### Calculated distance to the site's neighbours and change in volume per atom for point defects in crystals that contain titanium

For 18 point defects in crystals that contain titanium I calculated the distance to the site's neighbours and change in volume per atom with PET-OMat-S, using UPET, and collected the results in the table below.

| crystal | crystal structure | defect | mean distance to neighbours (Å) | change in volume (%) |
|---|---|---|---|---|
| TiPdGe | P-62m | Al-doped, cell of 27 atoms | 2.6668 | 0.2 |
| TiCrO4 | Cmmm | V-doped, cell of 24 atoms | 1.9041 | −0.1 |
| Zr2HfTiO8 | I-4 | 25% Lu | 2.3028 | 2.0 |
| TiCdAsP | R3m | 12.5% O | 2.5116 | −0.6 |
| TiAlCoPt | Pmmm | 25% Sc | 2.7829 | 2.0 |
| Ti3InC | Pm-3m | 16.7% Ta | 2.1830 | 1.1 |
| Ti | hcp | 6.25% Hf | 2.9533 | 1.8 |
| Hf2Ti2NbN5 | R3m | 25% Zr | 2.2640 | 0.3 |
| TiVSi4 | P2_1/m | 12.5% Zn | 2.7391 | 1.0 |
| Ti5NbN6 | P-3m1 | Zr-doped, cell of 48 atoms | 2.2392 | 0.5 |
| Ti3Al2Cu2 | I4mm | 10% Pt | 2.7525 | 0.6 |
| HfTiGe2 | Amm2 | 12.5% Zr | 3.0052 | 0.2 |
| Mg2TiO4 | spinel | 12.5% Cl | 2.4473 | 9.0 |
| Ti3Al8Mo | Imm2 | 12.5% Ga | 2.8242 | −0.3 |
| Ti7Nb3Si6 | P-62m | Sc-doped, cell of 32 atoms | 3.0556 | 1.0 |
| TiGeO4 | Cmmm | V-doped, cell of 24 atoms | 1.9635 | −0.5 |
| TiSiC2 | P3m1 | 16.7% N | 1.9594 | −1.5 |
| ZrTi3O8 | Pm | Nb-doped, cell of 24 atoms | 1.9632 | 2.8 |

If you sort by distance to the site's neighbours, Sc-doped Ti7Nb3Si6 comes out on top with 3.0556 Å and V-doped TiCrO4 at the bottom with 1.9041 Å. There is no clear trend linking change in volume per atom and distance to the site's neighbours among the entries here. If you take the 5 entries that contain oxygen, their distance to the site's neighbours averages 2.1162 Å. For the others the average is 2.6105 Å.